Using PBE+D3(BJ) in the unnamed code, I worked out the formation energy and lattice parameter a for 8 crystals of space group P2/m that contain tellurium, and these calculated values make up the table below.

| crystal | formation energy (eV/atom) | a (Å) |
|---|---|---|
| HfPtTe4 | −0.4674 | 6.0848 |
| TaSnTe4 | −0.2093 | 6.2853 |
| NbGaTe4 | −0.2127 | 6.4465 |
| As4Te3S3 | −0.0645 | 6.4692 |
| Sb4Te3S3 | −0.2008 | 6.8747 |
| GaBiTe4 | −0.0181 | 6.9970 |
| Bi4Te3S3 | −0.3166 | 7.1318 |
| ScSbTe3 | −0.6540 | 7.2547 |

Of the crystals in the table, ScSbTe3 has the largest lattice parameter a (7.2547 Å) and HfPtTe4 has the smallest lattice parameter a (6.0848 Å). For these crystals, the formation energy and the lattice parameter a seem to vary independently of each other.